I ran PBEsol calculations in the unnamed plane-wave code for 12 point defects in crystals that contain oxygen, and the table collects the resulting gap between filled and empty levels, outward shift of the neighbours and defect formation energy.

| crystal | crystal structure | defect | gap between filled and empty levels (eV) | mean outward shift of neighbours (Å) | defect formation energy (eV) |
|---|---|---|---|---|---|
| Mg2ZnCdO4 | P3m1 | Mg vacancy (site 2 of 2), cell of 31 atoms | 0.0 | 0.206 | 8.509 |
| Mg2GeSnO6 | R3 | Sn vacancy, cell of 39 atoms | 0.0 | 0.200 | 10.722 |
| Li4Cd2SiGeO8 | Pm | Cd vacancy (site 1 of 2), cell of 31 atoms | 0.0 | 0.193 | 5.346 |
| Al2Ga2SnO8 | C2/m | Ga vacancy, cell of 38 atoms | 0.0 | 0.174 | 10.187 |
| BaInBO3F2 | P-62c | Ba vacancy, cell of 47 atoms | 0.0 | 0.133 | 10.953 |
| NbVO5 | Cm | Nb-on-V antisite, cell of 28 atoms | 1.7 | 0.099 | -1.230 |
| Sn3PbO4 | – | Pb vacancy, sheet, cell of 31 atoms | 0.8 | 0.050 | 2.493 |
| Y2TaNbO8 | C2 | Ta-on-Nb antisite, cell of 48 atoms | 3.7 | 0.006 | -0.520 |
| GaIn3O6 | R3 | O vacancy (site 2 of 2), cell of 39 atoms | 1.0 | -0.009 | 4.065 |
| Mg3Zn2O5 | R-3m | Mg-on-Zn antisite, cell of 40 atoms | 2.6 | -0.018 | -2.857 |
| YAlIn2O6 | R3 | In-on-Y antisite, cell of 40 atoms | 2.3 | -0.041 | 4.877 |
| MgZnO2 | R3m | O vacancy (next to 1 Mg and 3 Zn), cell of 27 atoms | 2.1 | -0.142 | 4.288 |

Crystals with a larger outward shift of the neighbours tend to have a smaller gap between filled and empty levels, though this is a tendency rather than a strict rule. An example that does not fit is the Ta-on-Nb antisite in Y2TaNbO8 against the O vacancy in MgZnO2: 0.006 Å against -0.142 Å in outward shift of the neighbours, but 3.7 eV against 2.1 eV in gap between filled and empty levels, so the gap between filled and empty levels of the Ta-on-Nb antisite in Y2TaNbO8 is larger. The mean gap between filled and empty levels is 0.3 eV for the 3 crystals that contain tin and 1.5 eV for all the others.

Atoms are exchanged with the pure elements in these defect energies, and all defects are neutral.